7 crystals that contain aluminium. Columns: formation energy, volume per atom and density. Values calculated with vdW-DF3-opt1, run in Quantum ESPRESSO. Mean atomic mass is not a calculated result. It follows from the formula.

| crystal | structure | mean atomic mass (u) | formation energy (eV/atom) | volume per atom (Å³) | density (g/cm³) |
|---|---|---|---|---|---|
| AlAs | wurtzite | 51 | -0.498 | 23.02 | 3.68 |
| Al3GaRu2 | C2 | 59 | -0.618 | 13.90 | 7.02 |
| ZrAl2Ru | F-43m | 62 | -0.512 | 15.77 | 6.48 |
| Al2GaAg3Se6 | C2 | 77 | -0.493 | 24.41 | 5.22 |
| Al3GaOs2 | C2 | 89 | -0.442 | 14.02 | 10.48 |
| LiAl3Ag2Te6 | P31m | 89 | -0.343 | 26.57 | 5.57 |
| AlGaBi2 | I-42d | 129 | 0.054 | 32.07 | 6.66 |

Where the formation energy is higher, the mean atomic mass is mostly higher too. Counterexample: formation energy of AlAs is higher than that of Al3GaRu2 (-0.498 eV/atom, -0.618 eV/atom), yet the mean atomic mass of AlAs is lower (51 u, 59 u).